This table collects calculated minimum direct gap, mean nearest-neighbour distance and density for 16 crystals of two elements. The calculations were carried out in GPAW 26.7.0 with rSCAN. The mean atomic mass was not calculated but simply worked out from each formula.

```
crystal     structure  minimum direct gap (eV)  mean atomic mass (u)  mean nearest-neighbour distance (Å)  density (g/cm³)
MgO         rock salt                      5.7                    20                                 2.10            3.606
Li2Te    antifluorite                      3.7                    47                                 2.83            3.374
BAs       zinc blende                      3.4                    43                                 2.07            5.203
SrS         rock salt                      3.4                    60                                 3.02            3.615
SrTe        rock salt                      2.9                   108                                 3.35            4.751
SrC2           I4/mmm                      2.8                    37                                 1.76            3.251
BaSe        rock salt                      2.5                   108                                 3.33            4.865
CdS         rock salt                      2.4                    72                                 2.72            5.938
Si5Ge            P3m1                      1.7                    36                                 2.36            2.870
ScN          P6_3/mmc                      1.5                    29                                 2.14            3.680
SiGe2            P3m1                      1.0                    58                                 2.41            4.389
SiGe             Pmma                      0.8                    50                                 2.39            3.908
SiGe            P-6m2                      0.8                    50                                 2.38            3.910
SiGe         wurtzite                      0.8                    50                                 2.40            3.907
CrSi2          P6_422                      0.8                    36                                 2.46            5.137
SiGe3            P3m1                      0.3                    61                                 2.42            4.619
```

In most cases a larger mean nearest-neighbour distance goes with a higher mean atomic mass. CrSi2 and SiGe (P-6m2) are a case where the tendency fails, since CrSi2 has the larger mean nearest-neighbour distance (2.46 Å compared with 2.38 Å) but a mean atomic mass that is lower (36 u compared with 50 u).